Calculated band gap, density and volume per atom of crystals of space group P2_1/c

Calculations with PBE+D3(BJ) in VASP were carried out for 15 crystals of space group P2_1/c, and the resulting band gap, density and volume per atom are tabulated below. The column of mean atomic masses was derived from the formulas, not from the calculations.

```
crystal    band gap (eV)  density (g/cm³)  volume per atom (Å³)  mean atomic mass (u)
CuIrAs2I2            0.0             8.58                  21.3                 109.9
BiSe                 0.0             8.05                  29.7                 144.0
Au3F8                0.0             7.32                  15.3                  67.5
AgSb2                0.3             6.73                  28.9                 117.1
ZrSe2                0.3             6.13                  22.5                  83.1
ZrS2                 0.6             4.36                  19.7                  51.8
BiTeI                1.1             6.71                  38.2                 154.5
Te3Cl2               1.2             5.02                  30.0                  90.7
P2S3                 1.4             2.44                  21.6                  31.6
Se3Cl2               1.6             3.96                  25.8                  61.6
SiSe2                2.0             4.00                  25.7                  62.0
Sb2O3                2.5             5.67                  17.1                  58.3
SiS2                 2.9             2.29                  22.3                  30.7
SbOF                 3.0             5.54                  15.6                  52.3
GaH3O3               4.1             3.64                   7.9                  17.2
```

The highest density in the table is found for CuIrAs2I2, at 8.58 g/cm³, and the lowest density for SiS2, at 2.29 g/cm³. Crystals with a higher density are generally found to have a higher mean atomic mass as well, although the trend is not followed in every case. The trend does not hold for CuIrAs2I2 and BiTeI: although CuIrAs2I2 has the higher density of the two (8.58 g/cm³ against 6.71 g/cm³), its mean atomic mass of 109.9 u is lower than the 154.5 u of BiTeI. It may be asked why BiTeI is less dense than CuIrAs2I2 despite its heavier atoms. The answer lies in the volume per atom, which is 38.2 Å³ for BiTeI and 21.3 Å³ for CuIrAs2I2. Density being mass per volume, the larger volume decides the comparison. The 3 crystals that contain sulfur have a mean density of 3.03 g/cm³, whereas the mean for the others is 5.95 g/cm³.